The following table collects calculated density, mean nearest-neighbour distance and lattice parameter c for 7 crystals of space group P4/mbm that contain iodine. We obtain them with PBE in GPAW 26.7.0.

\begin{tabular}{lrrr}
\hline
crystal & density (g/cm³) & mean nearest-neighbour distance (Å) & c (Å) \\
\hline
CsPbI3 & 4.71 & 3.3853 & 6.5081 \\
CsGeI3 & 4.50 & 3.2225 & 6.0549 \\
Cs2IF & 3.96 & 3.1956 & 4.2705 \\
Cs2HI & 3.66 & 3.3161 & 4.3876 \\
KCaI3 & 3.41 & 3.2485 & 6.2279 \\
KSrI3 & 3.38 & 3.3673 & 6.4505 \\
KBaI3 & 3.30 & 3.5073 & 6.7179 \\
\hline
\end{tabular}

Of all entries, KBaI3 has the largest lattice parameter c, at 6.7179 Å, and Cs2IF the smallest lattice parameter c, at 4.2705 Å. The mean nearest-neighbour distance and the lattice parameter c tend to rise together: a larger mean nearest-neighbour distance usually comes with a larger lattice parameter c. The tendency does not hold for Cs2HI and CsGeI3. Although Cs2HI has a larger mean nearest-neighbour distance (3.3161 Å against 3.2225 Å), its lattice parameter c is smaller than that of CsGeI3 (4.3876 Å against 6.0549 Å). The series KCaI3 6.2279 Å, KSrI3 6.4505 Å, KBaI3 6.7179 Å replaces one element by heavier members of its group, and the lattice parameter c rises at every step. The 3 crystals that contain potassium have a mean lattice parameter c of 6.4654 Å, the others a mean of 5.3053 Å.